In the table below are the elastic constant C44 and transverse speed of sound of 7 crystals that contain cobalt. These values were not taken from elsewhere but calculated by us with r2SCAN+rVV10 in the unnamed plane-wave code.

```
crystal     structure  C44 (GPa)  transverse speed of sound (km/s)
Li2MnCoP2       P-4m2         38                              3.68
TiCo        CsCl type         93                              3.69
MgCoO3            R-3         93                              4.51
FeCo3      Cu3Au type        141                              2.85
Be3CoO4         I-42m        145                              5.22
FeCo        CsCl type        152                              3.74
Co3W       Cu3Au type        218                              3.54
```

Within this set, the transverse speed of sound does not follow the elastic constant C44 in any recognisable way. The elastic constant C44 ranges from 38 GPa for Li2MnCoP2 up to 218 GPa for Co3W.